# Crystals of space group Fm-3m: minimum optical phonon frequency and volume per atom

For 12 crystals of space group Fm-3m, the minimum optical phonon frequency and volume per atom were obtained from PBEsol calculations carried out with GPAW, and the results are collected in the following table.

| crystal | min. optical phonon at Γ (cm⁻¹) | volume per atom (Å³) |
|---|---|---|
| AgW3 | 95 | 15.92 |
| Cs2InAgBr6 | 11 | 32.54 |
| Cs2SnCl6 | 47 | 30.59 |
| V3W | 207 | 13.69 |
| Ba2SrSO6 | 114 | 13.54 |
| Li3Sb | 179 | 17.23 |
| Cs2SnF6 | 47 | 21.02 |
| Cs2SnBr6 | 31 | 35.06 |
| V3Si | 183 | 12.69 |
| Ba2TaAlO6 | 136 | 12.63 |
| Li3Pb | 200 | 18.24 |
| K2CuPCl6 | -29 | 22.77 |

As a rule, those crystals whose minimum optical phonon frequency is higher have a volume per atom that is smaller. Not every crystal fits. Li3Pb has a higher minimum optical phonon frequency than Ba2SrSO6 (200 cm⁻¹ against 114 cm⁻¹), but a larger volume per atom (18.24 Å³ against 13.54 Å³). The same irregularity appears in the comparison of V3W with Ba2TaAlO6, where V3W combines the higher minimum optical phonon frequency (207 cm⁻¹, against 136 cm⁻¹) with a volume per atom that is larger (13.69 Å³, against 12.63 Å³). At the upper end of the range of minimum optical phonon frequencies stands V3W with 207 cm⁻¹, and at the lower end K2CuPCl6 with -29 cm⁻¹. The 4 crystals that contain caesium have a mean minimum optical phonon frequency of 34 cm⁻¹, compared with 136 cm⁻¹ for the others. The negative entries among the phonon frequencies represent imaginary modes, and a structure that has them is not stable in the form for which they were computed.